A table of effective electron mass, effective hole mass and minimum direct gap for crystals that contain germanium

The table below lists the effective electron mass, effective hole mass and minimum direct gap of 13 crystals that contain germanium, all calculated with PBE in GPAW.

```
crystal     structure  electron mass (mₑ)  hole mass (mₑ)  minimum direct gap (eV)
Hf2SiGeO8         I-4               1.237            1.50                    4.562
SiGeSn4O8        P3m1               1.057            0.97                    1.507
SiGe3O8            C2               0.583            2.86                    3.616
Hf2SiGeO8       I-4m2               0.566            2.78                    4.731
GePbI4           C2/m               0.492            0.71                    1.410
Si2GeC3        P6_3mc               0.441            0.57                    3.218
Al4GeO8          C2/m               0.414            4.19                    3.762
GeSnO3           C2/c               0.409            1.32                    1.582
ZrSi2GeO8       I-4m2               0.370            2.08                    1.214
ZnGeP2         Pna2_1               0.362            0.22                    1.072
HfGe3O8          C2/m               0.267            1.60                    1.603
Si3Ge2             Cm               0.228            0.16                    0.855
Si2GeSn3N8         C2               0.193            1.58                    1.023
```

On the whole, minimum direct gap and effective electron mass go together here: where the minimum direct gap is larger, the effective electron mass is usually larger too. Exceptions exist. For Al4GeO8, the minimum direct gap is 3.762 eV and the effective electron mass 0.414 mₑ, for SiGeSn4O8 they are 1.507 eV and 1.057 mₑ, so the minimum direct gap of Al4GeO8 is larger while its effective electron mass is smaller. On average, the minimum direct gap is 3.632 eV for the 3 crystals that contain hafnium, and 1.926 eV for the others. Of all entries, Hf2SiGeO8 (I-4m2) has the largest minimum direct gap at 4.731 eV, and Si3Ge2 has the smallest minimum direct gap at 0.855 eV.

Calculations of this kind say nothing about whether all these crystals can be made. Some of them exist only as predictions.